Maximum zone-centre phonon frequency without LO shift, lattice parameter a and shear modulus for crystals of space group P2

The table lists maximum zone-centre phonon frequency without LO shift, lattice parameter a and shear modulus for 9 crystals of space group P2, calculated with SevenNet-l3i5+D3(BJ) in SevenNet.

| crystal | max. phonon at Γ, no LO shift (cm⁻¹) | a (Å) | shear modulus (GPa) |
|---|---|---|---|
| ScTa2AlO8 | 821.02 | 4.670 | 78 |
| ScVCl8 | 410.52 | 5.997 | 5 |
| LaYTa2O8 | 785.25 | 5.224 | 63 |
| HfTiI8 | 248.92 | 6.877 | 7 |
| ZrHfI4Cl4 | 353.98 | 6.569 | 5 |
| LaScTa2O8 | 792.35 | 5.107 | 51 |
| ZrHfCl4F4 | 644.00 | 5.620 | 5 |
| TiSiO4 | 1067.21 | 5.750 | 17 |
| YScTa2O8 | 804.76 | 4.983 | 53 |

The table shows a tendency toward a smaller lattice parameter a in crystals with a higher shear modulus. Compare HfTiI8 and ScVCl8: shear modulus 7 GPa against 5 GPa, lattice parameter a 6.877 Å against 5.997 Å. Here the higher shear modulus comes with a lattice parameter a that is larger. Of the crystals listed, HfTiI8 has the largest lattice parameter a and ScTa2AlO8 the smallest.